## Calculated distance to the site's neighbours and change in volume per atom of point defects in crystals that contain germanium

The table lists the distance to the site's neighbours and change in volume per atom of 12 point defects in crystals that contain germanium, as calculated with PBEsol in VASP.

| crystal | crystal structure | defect | mean distance to neighbours (Å) | change in volume (%) |
|---|---|---|---|---|
| ZrGeTe | P4/nmm | 6.25% Hf | 2.92 | -0.1 |
| Ti2GeC | P6_3/mmc | 12.5% Al | 2.91 | 0.5 |
| Si5GeSn2 | Cm | 5% Al | 2.51 | 0.7 |
| Si4Ge3Sn5 | P3m1 | 6.67% Sb | 2.71 | 0.7 |
| GeSnSb2Te3Se2 | Cm | 25% Pb | 3.07 | 0.7 |
| Si7Ge | R3m | Mg-doped, cell of 32 atoms | 2.56 | 1.4 |
| Si9GeC2 | Pm | P-doped, cell of 24 atoms | 2.09 | 1.4 |
| SiGe | Imm2 | In-doped, cell of 30 atoms | 2.56 | 1.9 |
| Ni6SiGe | P4/mmm | 8.33% Al | 2.47 | 2.3 |
| Si2GeSn3N8 | Imm2 | Bi-doped, cell of 28 atoms | 2.22 | 2.6 |
| SiGe5N8 | Pm | 20% Sb | 2.08 | 3.4 |
| GeO2 | P4_2/mnm | In-doped, cell of 24 atoms | 2.08 | 5.2 |

For In-doped GeO2, a change in volume per atom of 5.2 % is calculated, which is the largest in the table. The smallest change in volume per atom is that of ZrGeTe with 6.25% Hf, -0.1 %. A tendency can be seen for the change in volume per atom to be smaller in crystals whose distance to the site's neighbours is larger. GeSnSb2Te3Se2 with 25% Pb and Ti2GeC with 12.5% Al go against this. Although the distance to the site's neighbours of GeSnSb2Te3Se2 with 25% Pb (3.07 Å) is larger than that of Ti2GeC with 12.5% Al (2.91 Å), a larger change in volume per atom is obtained for GeSnSb2Te3Se2 with 25% Pb: 0.7 % against 0.5 %.